Each of the 7 films that contain phosphorus below was calculated with PET-OMat-S in UPET, and the table gives the resulting surface energy and mean nearest-neighbour distance.

| crystal | crystal structure | film | surface energy (J/m²) | mean nearest-neighbour distance (Å) |
|---|---|---|---|---|
| AlPO4(100) | I-4 | 10.1 Å | 1.061 | 1.5825 |
| MgCd2AsP(11-20) | P3m1 | 8.4 Å | 0.498 | 2.6361 |
| Ga3In2As4P(100) | I-4m2 | 6.1 Å | 0.557 | 2.5222 |
| InP(110) | rock salt | 3.9 Å | 0.387 | 2.5464 |
| Ga3As2P(010) | Imm2 | 5.9 Å | 0.604 | 2.4203 |
| Ga2AsP(110) | C2/m | 7.6 Å | 0.704 | 2.3924 |
| YNi2P2(100) | I4/mmm | 7.7 Å | 1.400 | 2.3406 |

The mean nearest-neighbour distance is largest for MgCd2AsP(11-20) (2.6361 Å) and smallest for AlPO4(100) (1.5825 Å). Sorting by surface energy roughly sorts by mean nearest-neighbour distance as well, but in the opposite direction. MgCd2AsP(11-20) and InP(110) go the other way. Although the surface energy of MgCd2AsP(11-20) is higher (0.498 J/m² versus 0.387 J/m²), its mean nearest-neighbour distance of 2.6361 Å is larger than the 2.5464 Å found for InP(110).